**Computed defect formation energy and maximum shift of a host atom across a set of point defects in crystals that contain selenium**

All values of defect formation energy and maximum shift of a host atom in this table come from MACE-MPA-0+D3(BJ) calculations performed with MACE 0.3.16 on 20 point defects in crystals that contain selenium.

```
crystal      crystal structure                                                                                        defect  defect formation energy (eV)  max. shift of a host atom (Å)
GaIn3Se4                  P3m1                                             Ga-on-Se antisite (site 2 of 4), cell of 32 atoms                           2.5                          0.275
Mo2Se3S                  P-3m1                                                                   S vacancy, cell of 35 atoms                           3.2                          0.104
Al2Se2BrCl                Pmm2                    Li interstitial, −1.2% biaxial strain in the (001) plane, cell of 25 atoms                          -1.8                          0.085
BeSe                  wurtzite                     Be interstitial, −3% biaxial strain in the (0001) plane, cell of 37 atoms                           3.6                          0.128
Mg3Cd3SeS5                P3m1                                                     S vacancy (site 3 of 5), cell of 35 atoms                           3.3                          1.075
MgZnSeS                   P3m1                                                                  Mg vacancy, cell of 35 atoms                           4.3                          0.306
Mo2SeS3                   P3m1                                                     S vacancy (site 2 of 3), cell of 23 atoms                           3.1                          0.039
GaInSe2                   P3m1                                             Ga-on-In antisite (site 3 of 3), cell of 36 atoms                          -0.3                          0.178
Ga4Te3Se                  P3m1  Ga-on-Te antisite (site 1 of 3), +2.25% biaxial strain in the (0001) plane, cell of 32 atoms                           1.8                          0.108
ZrHfSeS3                  P3m1                                                              O interstitial, cell of 25 atoms                          -1.5                          1.114
MoSeS                       Cm                                           Mo vacancy (next to 2 S and 4 Se), cell of 23 atoms                           4.3                          0.235
GaSe                     P-6m2                                                    Ga vacancy (site 2 of 2), cell of 31 atoms                           1.3                          1.174
WMo3Se4S4                 P3m1                                                    Mo vacancy (site 3 of 3), cell of 35 atoms                           4.2                          0.154
BiSbTe2Se                 P2/m                                                                  Sb vacancy, cell of 29 atoms                           1.4                          0.145
Mo4Te3Se4S                P3m1                                                            Se-on-S antisite, cell of 48 atoms                           0.2                          0.132
ZrHf3Te2Se6                 Pm                                                    Se vacancy (site 1 of 6), cell of 23 atoms                           3.4                          0.171
Al4Se3S                   P3m1                                                             Al interstitial, cell of 33 atoms                           1.5                          1.507
Al2Se3                      Cc                                                    Se vacancy (site 1 of 3), cell of 29 atoms                           1.1                          0.530
Zn2HgTe2Se                P3m1                                          Te vacancy (next to 3 Hg and 1 Zn), cell of 23 atoms                           1.0                          0.800
Mo4TeSe4S3                P3m1                                                     S vacancy (site 1 of 3), cell of 47 atoms                           3.3                          0.042
```

Here the defect formation energy and the maximum shift of a host atom appear to be largely unrelated. Splitting the table into the 3 crystals that contain aluminium and the rest gives mean values of defect formation energy of 0.3 eV and 2.3 eV, respectively.

For each defect, the energy refers to a neutral defect and to atoms exchanged with the pure elements.